Crystals that contain oxygen compared by minimum direct gaps

We calculated the minimum direct gaps of 13 crystals that contain oxygen with r2SCAN in GPAW, and the table summarizes the results. All structures used here were first relaxed with PBEsol. The mean atomic mass in the table is not a result of the calculations. It follows directly from the formula.

```
crystal           minimum direct gap (eV)  mean atomic mass (u)
Sc2TaNbO8 (Immm)                    2.802                    41
YAuSO (P3m1)                        1.455                    83
KLiTa2O6 (R32)                      3.048                    50
ScAlIn2O6 (R3)                      3.235                    40
TiO2 (rutile)                       2.248                    27
BaSr2TiWO8 (R3m)                    3.870                    52
Hf2In2O7 (C2/m)                     3.251                    64
TiO2 (P4_2/nmc)                     2.935                    27
ScAl3O6 (Cm)                        4.228                    22
BaZr2PbO6 (Amm2)                    4.360                    62
CaZrO3 (P4mm)                       4.447                    36
HfO2 (P4_2/nmc)                     5.339                    70
YAlO3 (R-3c)                        5.769                    33
```

The minimum direct gap is largest for YAlO3 (5.769 eV) and smallest for YAuSO (1.455 eV). We see no clear trend connecting the mean atomic mass to the minimum direct gap here. BaZr2PbO6 and CaZrO3 have nearly the same minimum direct gap (4.360 eV and 4.447 eV) but clearly different mean atomic masses: 62 u and 36 u.